The substitution energy and density of states near the Fermi level were calculated for 11 point defects in crystals that contain hafnium. The method is PBE. The program is CP2K.

<table>
<tr><th>crystal</th><th>crystal structure</th><th>defect</th><th>substitution energy (eV)</th><th>DOS within 0.4 eV of the Fermi level (states/eV per atom)</th></tr>
<tr><td>Hf5C2N3</td><td>R-3m</td><td>Se-doped, cell of 30 atoms</td><td>3.93</td><td>0.2</td></tr>
<tr><td>ZrHfN2</td><td>P4/mmm</td><td>W-doped, cell of 32 atoms</td><td>3.80</td><td>0.3</td></tr>
<tr><td>HfN</td><td>rock salt</td><td>S-doped, cell of 32 atoms</td><td>3.27</td><td>0.3</td></tr>
<tr><td>HfTi2N3</td><td>P-3m1</td><td>B-doped, cell of 24 atoms</td><td>2.41</td><td>0.4</td></tr>
<tr><td>ZrHfTiN3</td><td>P3m1</td><td>Na-doped, cell of 24 atoms</td><td>2.14</td><td>0.3</td></tr>
<tr><td>Hf6NiSb2</td><td>P-62m</td><td>In-doped, cell of 27 atoms</td><td>1.21</td><td>0.7</td></tr>
<tr><td>ScHf3</td><td>P6_3/mmc</td><td>Y-doped, cell of 24 atoms</td><td>0.54</td><td>0.9</td></tr>
<tr><td>Hf2TiMoSi4</td><td>Pm</td><td>Al-doped, cell of 32 atoms</td><td>0.50</td><td>0.5</td></tr>
<tr><td>Hf3Ge2</td><td>P4/mbm</td><td>Nb-doped, cell of 30 atoms</td><td>0.17</td><td>0.6</td></tr>
<tr><td>Hf3Ru2</td><td>P6_3/m</td><td>Co-doped, cell of 30 atoms</td><td>−0.27</td><td>0.9</td></tr>
<tr><td>Hf2TiN3</td><td>P2/m</td><td>O-doped, cell of 24 atoms</td><td>−1.52</td><td>0.4</td></tr>
</table>

The substitution energy and the density of states near the Fermi level tend to move in opposite directions. A higher substitution energy mostly goes with a lower density of states near the Fermi level. Compare Y-doped ScHf3 and O-doped Hf2TiN3. Y-doped ScHf3 has a higher substitution energy, 0.54 eV against −1.52 eV. Yet its density of states near the Fermi level is higher, 0.9 states/eV per atom against 0.4 states/eV per atom. In-doped Hf6NiSb2 and Al-doped Hf2TiMoSi4 are another exception. In-doped Hf6NiSb2 has the higher substitution energy (1.21 eV against 0.50 eV), but its density of states near the Fermi level is higher: 0.7 states/eV per atom against 0.5 states/eV per atom. The largest value of the substitution energy is 3.93 eV, for Se-doped Hf5C2N3. The smallest is −1.52 eV, for O-doped Hf2TiN3. Split the table into the 6 crystals that contain nitrogen and the rest. The mean substitution energy is 2.34 eV for the first group and 0.43 eV for the second. We treat neutral defects only. The energies assume exchange of atoms with the pure elements.